Let's start with the table. It has 9 films with (111) faces, and the surface energy and mean nearest-neighbour distance for each come from calculations with EAM in LAMMPS.

```json
[
  {"crystal": "Fe3Ni(111)", "crystal structure": "Cu3Au type", "film": "4.0 Å", "surface energy (J/m²)": 1.607, "mean nearest-neighbour distance (Å)": 2.44},
  {"crystal": "FeNi3(111)", "crystal structure": "Cu3Au type", "film": "8.2 Å", "surface energy (J/m²)": 1.662, "mean nearest-neighbour distance (Å)": 2.49},
  {"crystal": "Cu(111)", "crystal structure": "fcc", "film": "12.3 Å", "surface energy (J/m²)": 1.240, "mean nearest-neighbour distance (Å)": 2.54},
  {"crystal": "Al2Pd(111)", "crystal structure": "antifluorite", "film": "6.9 Å", "surface energy (J/m²)": 0.886, "mean nearest-neighbour distance (Å)": 2.55},
  {"crystal": "Co3Au(111)", "crystal structure": "Cu3Au type", "film": "6.3 Å", "surface energy (J/m²)": 1.592, "mean nearest-neighbour distance (Å)": 2.56},
  {"crystal": "Ag3Pt(111)", "crystal structure": "Cu3Au type", "film": "4.6 Å", "surface energy (J/m²)": 1.228, "mean nearest-neighbour distance (Å)": 2.68},
  {"crystal": "Pd(111)", "crystal structure": "fcc", "film": "15.9 Å", "surface energy (J/m²)": 1.215, "mean nearest-neighbour distance (Å)": 2.72},
  {"crystal": "TaAg3(111)", "crystal structure": "Cu3Au type", "film": "9.6 Å", "surface energy (J/m²)": 0.782, "mean nearest-neighbour distance (Å)": 2.73},
  {"crystal": "Ag3Pd(111)", "crystal structure": "Cu3Au type", "film": "9.4 Å", "surface energy (J/m²)": 1.032, "mean nearest-neighbour distance (Å)": 2.78}
]
```

Among these crystals, FeNi3(111) has the highest surface energy, 1.662 J/m², while TaAg3(111) has the lowest, 0.782 J/m². Now compare mean nearest-neighbour distance with surface energy: crystals with a larger mean nearest-neighbour distance mostly have a lower surface energy. Not every crystal fits, though. Ag3Pt(111) has a mean nearest-neighbour distance of 2.68 Å against 2.55 Å for Al2Pd(111), but its surface energy, at 1.228 J/m², is higher than the 0.886 J/m² of Al2Pd(111). The 3 crystals that contain silver have a mean surface energy of 1.014 J/m², and the rest have one of 1.367 J/m².